**Lattice parameter a, density and density of states near the Fermi level, crystals of space group Pm-3n**

The lattice parameter a, density and density of states near the Fermi level of 12 crystals of space group Pm-3n were calculated with LDA, using VASP 6.6.1, and are given in the table. The mean atomic mass column comes from the formula, not from the calculations.

| crystal | a (Å) | mean atomic mass (u) | density (g/cm³) | DOS within 0.2 eV of the Fermi level (states/eV per atom) |
|---|---|---|---|---|
| V3Co | 4.5524 | 52.94 | 7.45 | 0.80 |
| V3Ge | 4.6636 | 56.36 | 7.38 | 1.51 |
| NiMo3 | 4.8019 | 86.64 | 10.39 | 1.00 |
| GaMo3 | 4.8876 | 89.39 | 10.17 | 0.43 |
| Ta3Au | 5.1459 | 184.95 | 18.03 | 1.36 |
| PtMo3 | 4.9366 | 120.73 | 13.33 | 1.00 |
| Mo3Sn | 5.0406 | 101.64 | 10.54 | 0.59 |
| Ti3Ir | 4.9124 | 83.96 | 9.41 | 1.36 |
| Mo3Ge | 4.8843 | 90.12 | 10.27 | 0.51 |
| Zr3Au | 5.4088 | 117.66 | 9.88 | 1.07 |
| V3Pt | 4.7198 | 86.98 | 10.99 | 1.31 |
| V3Au | 4.7694 | 87.45 | 10.71 | 1.72 |

Mean atomic mass tends to be higher where density is higher. One exception: the density of V3Pt is higher than that of Zr3Au, 10.99 g/cm³ against 9.88 g/cm³, yet its mean atomic mass, 86.98 u, is lower than 117.66 u. The lower density of Zr3Au comes from a larger volume per atom (19.779 Å³, against 13.142 Å³ for V3Pt), which more than makes up for its heavier atoms. The 3 crystals that contain gold have a mean density of 12.87 g/cm³, the rest 9.99 g/cm³. The density of Ta3Au, 18.03 g/cm³, is the highest in the table. That of V3Ge, 7.38 g/cm³, is the lowest.

Densities from LDA are usually slightly too high, because its volumes are slightly smaller than measured.